On the minimum direct gap and ionisation energy of films with (001) faces

The following table gives the calculated minimum direct gap and ionisation energy of 8 films with (001) faces. The calculations were carried out with PBE0@PBE in GPAW 26.7.0. Prior to these calculations, the structures had been relaxed with PBEsol.

```json
[
  {"crystal": "ZrO2(001)", "crystal structure": "Pnma", "film": "9.7 Å", "minimum direct gap (eV)": 6.212, "ionisation energy (eV)": 9.1},
  {"crystal": "TaAlO4(001)", "crystal structure": "C2/m", "film": "12.3 Å", "minimum direct gap (eV)": 6.660, "ionisation energy (eV)": 8.5},
  {"crystal": "WPbO4(001)", "crystal structure": "I4_1/a", "film": "9.0 Å", "minimum direct gap (eV)": 5.259, "ionisation energy (eV)": 8.1},
  {"crystal": "KCl(001)", "crystal structure": "rock salt", "film": "9.4 Å", "minimum direct gap (eV)": 6.987, "ionisation energy (eV)": 7.6},
  {"crystal": "TaNO(001)", "crystal structure": "C2/m", "film": "19.2 Å", "minimum direct gap (eV)": 3.758, "ionisation energy (eV)": 7.2},
  {"crystal": "ZrHfO4(001)", "crystal structure": "P2_1", "film": "10.4 Å", "minimum direct gap (eV)": 5.246, "ionisation energy (eV)": 6.2},
  {"crystal": "HfSO(001)", "crystal structure": "P2_13", "film": "11.3 Å", "minimum direct gap (eV)": 4.029, "ionisation energy (eV)": 6.1},
  {"crystal": "AlN(001)", "crystal structure": "–", "film": "10 Å, Al at the surface", "minimum direct gap (eV)": 5.109, "ionisation energy (eV)": 6.0}
]
```

The minimum direct gap ranges from 3.758 eV for TaNO(001) to 6.987 eV for KCl(001). The ionisation energy and the minimum direct gap are broadly related in the same sense, a higher ionisation energy usually going with a larger minimum direct gap. An exception is provided by ZrO2(001) and KCl(001). The ionisation energy is higher for ZrO2(001), at 9.1 eV compared with 7.6 eV, yet the minimum direct gap of ZrO2(001) is smaller, at 6.212 eV compared with 6.987 eV.